Below are the ionisation energy and minimum direct gap of 11 films that contain selenium, all calculated in SIESTA 5.4.2 at the AM05 level. Structures: relaxed with PBE before these calculations.

| crystal | crystal structure | film | ionisation energy (eV) | minimum direct gap (eV) |
|---|---|---|---|---|
| MgCdSe2(11-20) | P3m1 | 4.3 Å | 6.190 | 2.9 |
| Cd4SeS3(11-20) | P3m1 | 4.2 Å | 6.109 | 2.6 |
| GaAgSe2(110) | I-42d | 4.3 Å | 5.956 | 2.4 |
| Mg4CdSe5(11-20) | R3m | 8.5 Å | 5.950 | 2.4 |
| Mg5TeSe3S(100) | Imm2 | 8.6 Å | 5.332 | 2.2 |
| Zn4HgTeSe4(100) | Imm2 | 4.2 Å | 5.527 | 2.0 |
| ZnSe(110) | zinc blende | 10.1 Å | 5.773 | 1.9 |
| CdHg4Se5(100) | I-4m2 | 4.4 Å | 5.538 | 1.6 |
| Pb5SeS4(100) | Immm | 8.6 Å | 4.619 | 1.4 |
| Li3LaSeC(11-20) | P3m1 | 8.1 Å | 2.933 | 1.4 |
| InCuSe2(110) | I-42d | 6.2 Å | 5.110 | 1.1 |

At the extremes of ionisation energy stand MgCdSe2(11-20) with 6.190 eV and Li3LaSeC(11-20) with 2.933 eV. Crystals with a higher ionisation energy mostly have a larger minimum direct gap as well. The trend fails for ZnSe(110) against Mg5TeSe3S(100). With the higher ionisation energy (5.773 eV against 5.332 eV), ZnSe(110) has the smaller minimum direct gap (1.9 eV against 2.2 eV). The 4 crystals that contain cadmium average 5.947 eV in ionisation energy, the others 5.036 eV.